## Calculated density, band gap and volume per atom of crystals that contain aluminium

I used GPAW with LDA to calculate the density, band gap and volume per atom of 11 crystals that contain aluminium, and the table lists the results. The mean atomic mass follows directly from the formula and does not depend on the calculations.

```
crystal,density (g/cm³),band gap (eV),volume per atom (Å³),mean atomic mass (u)
Mg2AlCuSe4 (I-42m),4.1,1.5,22.906,56.9
AlGa2In2BAs6 (Cm),5.4,0.3,22.064,71.4
AlAg3 (Fm-3m),9.2,0.0,15.737,87.6
Al9CuAgIr (P4mm),5.7,0.0,14.741,50.5
AlIn2N3 (P3m1),6.2,0.4,13.348,49.8
Al2NiOs (P4/mmm),10.2,0.0,12.354,75.7
TiAlNi2 (Heusler),6.6,0.0,12.003,48.1
AlNi (CsCl type),6.2,0.0,11.385,42.8
GaAlN2 (Pmn2_1),4.8,3.1,10.888,31.2
TaAlSi2O8 (I-4m2),5.7,3.9,9.551,32.7
Al5InN6 (P-3m1),5.3,3.0,8.788,27.8
```

With a density of 5.4 g/cm³, AlGa2In2BAs6 is close to Al5InN6 at 5.3 g/cm³. Their band gaps, 0.3 eV and 3.0 eV, are clearly different. Where one crystal has a higher density than another, its band gap is in most cases smaller. The tendency does not hold for TaAlSi2O8 and Mg2AlCuSe4. The density is 5.7 g/cm³ for TaAlSi2O8 and 4.1 g/cm³ for Mg2AlCuSe4, so it is higher for TaAlSi2O8, whereas the band gap of TaAlSi2O8 (3.9 eV) is larger than that of Mg2AlCuSe4 (1.5 eV). Taking the 3 crystals that contain nickel as a group, I obtain a mean band gap of 0.0 eV, against 1.5 eV for all other entries.

Calculations with LDA generally give band gaps below the measured values.